# Computed band gap, net spin moment per atom, density and volume per atom of crystals that contain sulfur

For 7 crystals that contain sulfur, we calculated band gap, net spin moment per atom, density and volume per atom with PW91 as implemented in SIESTA, and the results are collected below.

```
crystal    structure  band gap (eV)  net moment per atom (μB)  density (g/cm³)  volume per atom (Å³)
Sr2TiMoS6       I4/m           0.00                       0.1             3.96                  21.5
Ba2CuS3          P-6           0.00                       0.1             3.41                  35.3
CrTlS2           R3m           0.00                       0.7             5.97                  22.3
CrAgS2           R3m           0.75                       0.8             4.99                  18.6
CrCuS2           R3m           0.38                       0.8             4.47                  16.7
CrAuS2           R3m           0.52                       0.8             7.08                  18.4
Cr3S4           C2/m           0.00                       1.4             3.91                  17.3
```

If you compare crystals two at a time, the one with the larger net spin moment per atom mostly has the smaller volume per atom. Look at CrTlS2 and Sr2TiMoS6 to see that the rule is not strict: CrTlS2 has a larger net spin moment per atom (0.7 μB against 0.1 μB), but a larger volume per atom (22.3 Å³ against 21.5 Å³). In the series CrCuS2 16.7 Å³, CrAgS2 18.6 Å³, CrAuS2 18.4 Å³, only one element changes, moving down its group, but the volume per atom does not change in one direction throughout.